The following table holds the formation energy and volume per atom of 12 crystals of three elements. Each value was obtained from a PBE+D3 calculation in SIESTA.

\begin{tabular}{lrr}
\hline
crystal & formation energy (eV/atom) & volume per atom (Å³) \\
\hline
LaGaO3 (Imma) & -2.783 & 12.1 \\
CdPO3 (R3) & -1.503 & 15.9 \\
MgZn4Se5 (R3m) & -0.759 & 23.9 \\
LiSbSe2 (P4/nmm) & -0.653 & 24.2 \\
ZnCdSe2 (Pmc2\_1) & -0.593 & 25.3 \\
MgGeN2 (R3m) & -0.576 & 12.4 \\
MgZnTe2 (P3m1) & -0.556 & 31.5 \\
K4ZnAs2 (R-3m) & -0.489 & 36.3 \\
Cd4TeSe3 (P-43m) & -0.482 & 29.7 \\
Cd2HgTe3 (P3m1) & -0.287 & 35.6 \\
In5AsP4 (I-4) & -0.242 & 26.8 \\
SnPbAs2 (R3m) & 0.028 & 34.9 \\
\hline
\end{tabular}

As a rule, a larger volume per atom goes with a higher formation energy, though the rule need not hold for every pair. K4ZnAs2 and In5AsP4 form an exception. The volume per atom of K4ZnAs2 (36.3 Å³) is larger than that of In5AsP4 (26.8 Å³). Even so, the formation energy of K4ZnAs2 (-0.489 eV/atom) is lower than that of In5AsP4 (-0.242 eV/atom). Among these crystals, K4ZnAs2 reaches the largest volume per atom. The crystal with the smallest volume per atom is LaGaO3. For the 3 crystals that contain arsenic, the mean volume per atom is 32.7 Å³. It is 23.4 Å³ for all other crystals.